# Computed maximum atomic spin moment and maximum gap near the Fermi level for a set of point defects in crystals that contain selenium

For 6 point defects in crystals that contain selenium, the maximum atomic spin moment and maximum gap near the Fermi level were calculated with r2SCAN+D3(BJ) in GPAW. The results follow.

```
crystal  crystal structure                                                       defect  max. spin moment of an atom (μB)  max. gap near the Fermi level (eV)
Hf2SeS3               P3m1                                 Se vacancy, cell of 23 atoms                             0.000                               1.118
AlPSe4                I222                           Se-on-P antisite, cell of 36 atoms                             0.100                               1.057
BiSeI                 Pnma                                   Te-doped, cell of 24 atoms                             0.345                               0.926
Ga2SeS                 R3m  Se-on-Ga antisite (next to 1 Ga and 3 Se), cell of 28 atoms                             0.432                               0.571
InSe              P6_3/mmc                                   Te-doped, cell of 32 atoms                             0.235                               0.558
GaSe                 P-6m2                                   Fe-doped, cell of 32 atoms                             3.517                               0.404
```

At the two ends of the range in maximum gap near the Fermi level stand the Se vacancy in Hf2SeS3, with 1.118 eV, and Fe-doped GaSe, with 0.404 eV. A larger maximum gap near the Fermi level generally goes with a smaller maximum atomic spin moment. An exception is Te-doped BiSeI. With a larger maximum gap near the Fermi level than Te-doped InSe (0.926 eV and 0.558 eV), it has the larger maximum atomic spin moment (0.345 μB and 0.235 μB).